For 9 crystals that contain zinc, the density and band gap were calculated with LDA, using SIESTA. The results are collected in the table that follows.

\begin{tabular}{lrrr}
\hline
crystal & structure & density (g/cm³) & band gap (eV) \\
\hline
Zn3SnO4 & P3m1 & 6.112 & 0.000 \\
Mg3ZnPt3Sn & Pmm2 & 10.812 & 0.000 \\
Zn2Ga2S5 & P-3m1 & 4.752 & 0.000 \\
MnZnTe2 & R3m & 5.589 & 0.000 \\
Zn2CdHg3Te6 & Cm & 7.051 & 0.148 \\
LiZnP & half-Heusler & 3.868 & 1.170 \\
ZnCl2 & Pnnm & 3.909 & 3.288 \\
MgZnBr3Cl & P-1 & 4.250 & 3.606 \\
Mg3ZnO4 & Cmmm & 4.565 & 3.621 \\
\hline
\end{tabular}

- Crystals with a higher density tend, on the whole, to have a smaller band gap.
- The tendency does not hold everywhere. For Mg3ZnO4, the density is 4.565 g/cm³, above the 3.868 g/cm³ of LiZnP, but the band gap of Mg3ZnO4, 3.621 eV, is larger than that of LiZnP, 1.170 eV.
- Similar densities of 3.868 g/cm³ and 3.909 g/cm³ conceal a clear difference in band gap between LiZnP and ZnCl2: 1.170 eV compared with 3.288 eV.
- The highest density in the table belongs to Mg3ZnPt3Sn (10.812 g/cm³), the lowest to LiZnP (3.868 g/cm³).

LDA usually gives volumes slightly smaller than those measured, and therefore densities that are slightly too high.